**Calcium-doped crystals that contain hydrogen and their maximum gap near the Fermi level, change in volume per atom and distance to the site's neighbours**

Listed here are 6 calcium-doped crystals that contain hydrogen together with their maximum gap near the Fermi level, change in volume per atom and distance to the site's neighbours, each value having been calculated at the PBEsol level in VASP 6.6.1.

```
crystal  crystal structure                      defect  max. gap near the Fermi level (eV)  change in volume (%)  mean distance to neighbours (Å)
CsKH2F4               I422  Ca-doped, cell of 32 atoms                               6.094                 1.817                           2.4000
YH3O3                 P6_3  Ca-doped, cell of 28 atoms                               4.140                 0.649                           2.4964
NaLi2H3              P-3m1  Ca-doped, cell of 54 atoms                               3.294                 2.295                           2.2694
SrH2                  Pnma  Ca-doped, cell of 24 atoms                               2.900                -2.523                           2.4786
K2PtH4              I4/mmm  Ca-doped, cell of 28 atoms                               2.410                -4.553                           2.5222
Sr2PH                 P3m1  Ca-doped, cell of 36 atoms                               1.488                -0.822                           2.8752
```

- As a rule, those crystals whose distance to the site's neighbours is larger have a maximum gap near the Fermi level that is smaller.
- Not every pair follows the trend. Ca-doped CsKH2F4, whose distance to the site's neighbours is larger than that of Ca-doped NaLi2H3 (2.4000 Å versus 2.2694 Å), has a maximum gap near the Fermi level of 6.094 eV, which is larger than the 3.294 eV found for Ca-doped NaLi2H3.
- Of all the entries, Ca-doped CsKH2F4 shows the largest maximum gap near the Fermi level (6.094 eV) and Ca-doped Sr2PH the smallest (1.488 eV).